The following data cover 13 crystals of space group I4/mmm. For each crystal they give the maximum zone-centre phonon frequency without LO shift, elastic constant C33 and density, calculated with PET-OMat-S in UPET 0.3.1.

| crystal | max. phonon at Γ, no LO shift (cm⁻¹) | C33 (GPa) | density (g/cm³) |
|---|---|---|---|
| K3Co2Cl7 | 241 | 45 | 2.617 |
| Al5Cd2 | 285 | 93 | 4.581 |
| Zr4As4C | 322 | 105 | 4.706 |
| NiPd2Si6 | 345 | 146 | 5.303 |
| Ti2AlAg | 302 | 144 | 5.718 |
| Cd4SnSe5 | 147 | 101 | 6.528 |
| Nb4CrN5 | 568 | 486 | 7.665 |
| Ga2Fe9Si | 339 | 132 | 8.053 |
| Ni2Pd | 255 | 223 | 9.996 |
| Hf2TiC3 | 700 | 483 | 10.307 |
| Ta2NbC3 | 600 | 615 | 12.023 |
| Ni2PdPt | 238 | 240 | 13.139 |
| Hf5C2N3 | 604 | 504 | 13.241 |

At 13.241 g/cm³, the density of Hf5C2N3 is the highest in the set. At 2.617 g/cm³, that of K3Co2Cl7 is the lowest. Where the elastic constant C33 is higher, the density is usually higher as well. One exception concerns NiPd2Si6 and Cd4SnSe5. Of the two, NiPd2Si6 has the higher elastic constant C33, at 146 GPa compared with 101 GPa. Its density of 5.303 g/cm³ is nevertheless lower than the 6.528 g/cm³ found for Cd4SnSe5. Another exception involves Nb4CrN5 and Ni2Pd. Here Nb4CrN5 has a higher elastic constant C33, 486 GPa versus 223 GPa. Its density of 7.665 g/cm³ is still lower than the 9.996 g/cm³ of Ni2Pd.